The table below lists the band gap and mean nearest-neighbour distance of 9 crystals that contain lithium. I calculated all values with PBE+rVV10L in VASP.

\begin{tabular}{lrr}
\hline
crystal & band gap (eV) & mean nearest-neighbour distance (Å) \\
\hline
LiInSe2 (Pna2\_1) & 1.602 & 2.561 \\
LiLu4AlS8 (F-43m) & 1.256 & 2.440 \\
Li2TiCu2S4 (Cm) & 1.503 & 2.315 \\
LiGaO2 (P4/mmm) & 0.833 & 1.924 \\
LiNbO3 (R-3c) & 2.330 & 1.975 \\
LiRh (WC type) & 0.000 & 2.653 \\
CaLi4CdSi2 (R-3m) & 0.000 & 2.703 \\
LiLu4InS8 (F-43m) & 0.817 & 2.531 \\
CaLi4CdGe2 (R-3m) & 0.000 & 2.728 \\
\hline
\end{tabular}

The band gap barely separates LiGaO2 (0.833 eV) from LiLu4InS8 (0.817 eV). The mean nearest-neighbour distance does, at 1.924 Å against 2.531 Å. I see a general tendency for the mean nearest-neighbour distance to be smaller when the band gap is larger. It is a tendency, not a law. The rule does not hold for LiInSe2 compared with LiGaO2. Its band gap is larger (1.602 eV versus 0.833 eV), but its mean nearest-neighbour distance is larger (2.561 Å versus 1.924 Å).